## A table of minimum direct gap, formation energy and effective electron mass for crystals of space group P321

To get a feel for how such data can be read, we start from a table of 8 crystals of space group P321. Their minimum direct gap, formation energy and effective electron mass were calculated with r2SCAN in GPAW.

| crystal | minimum direct gap (eV) | formation energy (eV/atom) | electron mass (mₑ) |
|---|---|---|---|
| SnSiO4 | 3.03 | −2.1393 | 0.5 |
| SnCO4 | 1.53 | −0.7878 | 0.4 |
| HfGeO4 | 4.59 | −2.4982 | 0.6 |
| HfSiO4 | 5.11 | −3.1064 | 0.7 |
| SiCO4 | 6.64 | −1.7000 | 0.6 |
| Si3SnC2 | 1.59 | 0.3241 | 0.4 |
| SiGeO4 | 4.69 | −2.2883 | 0.6 |
| TiSiO4 | 4.19 | −3.0227 | 2.4 |

As a rule of thumb for this table, a larger minimum direct gap mostly comes with a larger effective electron mass, even if not every pair of crystals follows it. Not every pair follows the trend, however. SiCO4 has a larger minimum direct gap than TiSiO4, with 6.64 eV compared with 4.19 eV, but its effective electron mass of 0.6 mₑ is smaller than the 2.4 mₑ of TiSiO4.